The lattice parameter a and density of 6 crystals of space group P4_2nm follow. They were calculated with MACE 0.3.16, using MACE-MPA-0+D3(BJ). Mean atomic mass comes from the chemical formula alone, not from the calculations.

```
crystal,a (Å),mean atomic mass (u),density (g/cm³)
MgTaNbO6,4.760,43.79,6.3
ScTiTaO6,4.733,41.09,5.9
TiTaGaO6,4.649,43.84,6.7
H2S,4.641,11.36,1.3
TiTaAlO6,4.588,39.09,6.2
H2O,3.464,6.00,1.5
```

Of all entries, MgTaNbO6 has the largest lattice parameter a: 4.760 Å. At the other end is H2O, with 3.464 Å. As a rule, the lattice parameter a is larger where the mean atomic mass is higher. The rule is not strict. Compare TiTaGaO6 and MgTaNbO6. The mean atomic mass of TiTaGaO6 is higher: 43.84 u against 43.79 u. But its lattice parameter a is smaller: 4.649 Å against 4.760 Å.